Computed mean nearest-neighbour distance and density for crystals that contain tin

Calculations with rev-vdW-DF2, carried out in VASP, provide the mean nearest-neighbour distance and density of the 11 crystals that contain tin listed below.

```
crystal,structure,mean nearest-neighbour distance (Å),density (g/cm³)
ZnSnN2,Pna2_1,2.0605,6.422
MgSnO2,Aem2,2.0626,5.445
CaZnSn2O4,P4mm,2.1559,5.540
Si3GeSn2,P3m1,2.4498,4.273
Ge2SnPb2C,P3m1,2.5410,7.545
WSnSe4,Pmn2_1,2.5528,6.968
Sn8Se5S3,P1,2.7001,5.699
CuGe2SnTe5,P3m1,2.8566,6.638
GeSnTe2,Pmn2_1,2.8871,6.186
Sn3Sb6Te7Se5,P1,2.9672,6.183
Sn2SbAsTe5,P3m1,3.0553,6.359
```

The density ranges from 4.273 g/cm³ for Si3GeSn2 to 7.545 g/cm³ for Ge2SnPb2C. The mean nearest-neighbour distance and the density of these crystals do not appear to be related in any clear way.